Crystals that contain aluminium and their calculated minimum direct gap and effective hole mass

The entries in the table are the minimum direct gap and effective hole mass of 6 crystals that contain aluminium, computed with PBEsol in SIESTA. No calculation enters the mean atomic mass. It follows from the formula of each crystal.

```
crystal,structure,mean atomic mass (u),minimum direct gap (eV),hole mass (mₑ)
Al3Si6N11,P4bm,20.2,1.13,1.219
LuYAl2O6,Fm-3m,41.4,2.91,0.721
Al6P5N,C222,27.6,1.08,0.660
GaAl3N4,Pm,25.8,3.63,0.642
Al4InP5,R3m,37.8,1.94,0.357
AlGaInP3,Imm2,50.7,1.54,0.240
```

The largest minimum direct gap in the table belongs to GaAl3N4 (3.63 eV), the smallest to Al6P5N (1.08 eV). If the crystals are sorted by effective hole mass, their minimum direct gap shows no clear pattern.